In the table, calculated values of the density of states near the Fermi level and lattice parameter a are given for 19 crystals of space group Pmm2 that contain sulfur. The calculations were performed with VASP 6.6.1 at the PBEsol level.

```
crystal      DOS within 0.2 eV of the Fermi level (states/eV per atom)   a (Å)
BaFeTeS                                                          1.041  4.5792
Fe4Te3S                                                          0.740  3.5728
BaNiTeS                                                          0.591  4.5181
VCuSeS                                                           0.414  3.8479
BaVSO2                                                           0.397  3.7247
ZnHg3TeS3                                                        0.395  3.8025
BeHg3TeS3                                                        0.347  3.6162
ZnSnS2                                                           0.211  3.8737
Zn3SnTeSe2S                                                      0.207  3.8583
K2In2TeSO2                                                       0.192  3.5741
HgSnTeS                                                          0.179  4.3498
K2Al2TeSO2                                                       0.171  3.2507
LiBTeS                                                           0.169  3.1212
GaAgSO                                                           0.122  3.2697
HgPbTeS                                                          0.092  4.4316
KGaSO                                                            0.080  3.2884
Na2Mg2CS                                                         0.072  3.9985
BePbSeS                                                          0.068  3.7396
KInTeS                                                           0.061  4.1033
```

The density of states near the Fermi level ranges from 0.061 states/eV per atom for KInTeS to 1.041 states/eV per atom for BaFeTeS. From the values obtained, no clear connection between the lattice parameter a and the density of states near the Fermi level is found.

For the 3 entries that contain barium, the density of states near the Fermi level averages 0.676 states/eV per atom. The remaining entries average 0.220 states/eV per atom. Although Fe4Te3S and K2In2TeSO2 have almost equal lattice parameters a (3.5728 Å and 3.5741 Å), a clear difference in the density of states near the Fermi level is found, with 0.740 states/eV per atom against 0.192 states/eV per atom.